## Results for crystals of space group C2/m: volume per atom and minimum direct gap

We calculated the volume per atom and minimum direct gap of 14 crystals of space group C2/m with rSCAN, using VASP 6.6.1, and collected the results in this table.

```
crystal    volume per atom (Å³)  minimum direct gap (eV)
Li2AlGaO4                   8.4                      5.9
Na2AlGaO4                   9.8                      5.0
Si3GeO8                     8.1                      4.8
Li5TaO5                     9.7                      4.4
HfSi3O8                     8.8                      4.1
ScInO3                     12.7                      3.6
AlInO3                     10.8                      2.9
Mg2C3                      10.7                      2.6
HfTi3O8                    10.9                      2.3
GaInO3                     11.5                      2.1
AlGaAg2O4                  10.9                      1.7
CdPb3Se4                   27.7                      1.2
YSc6InN8                   12.0                      0.8
Pb2SeS                     27.8                      0.6
```

The volume per atom ranges from 8.1 Å³ for Si3GeO8 up to 27.8 Å³ for Pb2SeS. In most cases, the crystals with a larger volume per atom show a smaller minimum direct gap. Not every pair fits. The volume per atom of ScInO3 is larger than that of AlGaAg2O4 (12.7 Å³ against 10.9 Å³), and still the minimum direct gap of ScInO3 is larger (3.6 eV against 1.7 eV). A further case is Na2AlGaO4 compared with HfSi3O8. With 9.8 Å³ against 8.8 Å³, the volume per atom of Na2AlGaO4 is larger, yet its minimum direct gap is larger: 5.0 eV for Na2AlGaO4 and 4.1 eV for HfSi3O8.